**Films with (111) faces: net spin moment per atom, work function and density of states near the Fermi level**

Listed below are 8 films with (111) faces. For each, the net spin moment per atom, work function and density of states near the Fermi level were obtained by calculation with PBEsol in SIESTA 5.4.2. The structures used here are those obtained earlier by relaxation with PBE.

```
crystal,crystal structure,film,net moment per atom (μB),work function (eV),DOS within 0.2 eV of the Fermi level (states/eV per atom)
Fe3Pt2Os3(111),–,"9 Å, Os at the surface",0.95,5.58,1.1
VPt3(111),Cu3Au type,6.8 Å,0.24,5.35,1.3
Ni3Pt(111),–,"8 Å, Pt at the surface",0.66,5.08,1.7
FeNi3(111),Cu3Au type,8.2 Å,1.22,5.01,0.9
FeNi6Pt(111),–,"8 Å, Fe at the surface",0.94,4.80,1.4
Fe3Pt(111),Cu3Au type,4.3 Å,2.35,4.80,1.2
MnNi3(111),Cu3Au type,4.1 Å,1.38,4.59,1.2
Fe(111),bcc,7.4 Å,2.58,3.53,1.0
```

A higher density of states near the Fermi level goes, as a rule, with a smaller net spin moment per atom. A counterexample is provided by Fe3Pt(111) and FeNi3(111). The density of states near the Fermi level is 1.2 states/eV per atom for Fe3Pt(111) and 0.9 states/eV per atom for FeNi3(111), so that of Fe3Pt(111) is higher. The net spin moment per atom is 2.35 μB for Fe3Pt(111) and 1.22 μB for FeNi3(111), so that of Fe3Pt(111) is larger. Averaged over the 5 crystals that contain platinum, the density of states near the Fermi level is 1.3 states/eV per atom, compared with 1.0 states/eV per atom for the others. Of all crystals listed, Ni3Pt(111) has the highest density of states near the Fermi level (1.7 states/eV per atom) and FeNi3(111) the lowest (0.9 states/eV per atom).